# Crystals that contain niobium: density of states near the Fermi level and density

This table records the density of states near the Fermi level and density obtained for 10 crystals that contain niobium. All values were calculated with PBE in CP2K.

| crystal | structure | DOS within 0.2 eV of the Fermi level (states/eV per atom) | density (g/cm³) |
|---|---|---|---|
| NbCrCN | P4/mmm | 0.37 | 6.8 |
| NbMoN2 | P-3m1 | 0.40 | 8.6 |
| TiNbAl3NiRu4 | Amm2 | 0.44 | 8.0 |
| MgNbC2 | P4/mmm | 0.46 | 5.1 |
| TaNbSi2 | Immm | 0.46 | 8.6 |
| Nb2V2WMo | C2/m | 0.50 | 9.6 |
| TaNbSiC | Pmm2 | 0.56 | 8.9 |
| NbW | CsCl type | 0.62 | 13.6 |
| TaNb3 | Fm-3m | 1.43 | 10.4 |
| NbCo2 | cubic Laves | 1.64 | 9.2 |

A higher density of states near the Fermi level generally went together with a higher density. MgNbC2 and NbMoN2 did not follow this tendency. MgNbC2 had the higher density of states near the Fermi level of the two (0.46 states/eV per atom against 0.40 states/eV per atom), but its density of 5.1 g/cm³ was lower than the 8.6 g/cm³ of NbMoN2.